Table of mean nearest-neighbour distance and density for crystals with the zinc-blende structure that contain sulfur

The table below gives the mean nearest-neighbour distance and density of 7 crystals with the zinc-blende structure that contain sulfur, which I calculated with MACE-MPA-0 in MACE. The mean atomic mass needs no calculation. I derived it from the formula of each crystal.

| crystal | mean atomic mass (u) | mean nearest-neighbour distance (Å) | density (g/cm³) |
|---|---|---|---|
| MgS | 28.2 | 2.4711 | 2.014 |
| BeS | 20.5 | 2.1045 | 2.376 |
| TiS | 40.0 | 2.3460 | 3.338 |
| ZnS | 48.7 | 2.3589 | 4.003 |
| CuS | 47.8 | 2.2699 | 4.408 |
| CdS | 72.2 | 2.5755 | 4.560 |
| HgS | 116.3 | 2.6025 | 7.118 |

- Crystals with a higher mean atomic mass mostly have a larger mean nearest-neighbour distance as well.
- CuS and MgS go against this: CuS has the higher mean atomic mass of the two (47.8 u against 28.2 u), yet its mean nearest-neighbour distance is smaller (2.2699 Å against 2.4711 Å).
- The mean nearest-neighbour distance ranges from 2.1045 Å for BeS to 2.6025 Å for HgS.